## Computed maximum shift of a host atom, gap between filled and empty levels and outward shift of the neighbours for silicon vacancies in crystals that contain nitrogen

Using PBEsol in GPAW 26.7.0, we calculated the maximum shift of a host atom, gap between filled and empty levels and outward shift of the neighbours of 8 silicon vacancies in crystals that contain nitrogen, and the results are listed below.

| crystal | crystal structure | defect | max. shift of a host atom (Å) | gap between filled and empty levels (eV) | mean outward shift of neighbours (Å) |
|---|---|---|---|---|---|
| Si3GeSn2N8 | Pm | Si vacancy (site 3 of 3), cell of 27 atoms | 0.98 | 0.1 | 0.43 |
| Ge2SiN4 | Imma | Si vacancy, cell of 27 atoms | 0.68 | 1.8 | 0.41 |
| MgSiN2 | I-42d | Si vacancy, cell of 31 atoms | 0.34 | 0.2 | 0.33 |
| SiGeN2O | Cm | Si vacancy, cell of 29 atoms | 0.28 | 0.3 | 0.09 |
| Si3Ge3N8 | R3 | Si vacancy, cell of 27 atoms | 0.28 | 0.0 | 0.14 |
| Si3N4 | P31c | Si vacancy (site 2 of 2), cell of 27 atoms | 0.28 | 0.0 | 0.11 |
| Si5GeN8 | R-3m | Si vacancy (4-fold site), cell of 27 atoms | 0.23 | 0.0 | 0.19 |
| Si2GeN4 | Cc | Si vacancy (site 1 of 2), cell of 27 atoms | 0.21 | 0.0 | 0.08 |

There is a general tendency for the gap between filled and empty levels to be larger in crystals whose maximum shift of a host atom is larger. Exceptions exist. For the Si vacancy in Si3GeSn2N8, the maximum shift of a host atom is 0.98 Å and the gap between filled and empty levels 0.1 eV, for the Si vacancy in SiGeN2O they are 0.28 Å and 0.3 eV, so the maximum shift of a host atom of the Si vacancy in Si3GeSn2N8 is larger while its gap between filled and empty levels is smaller.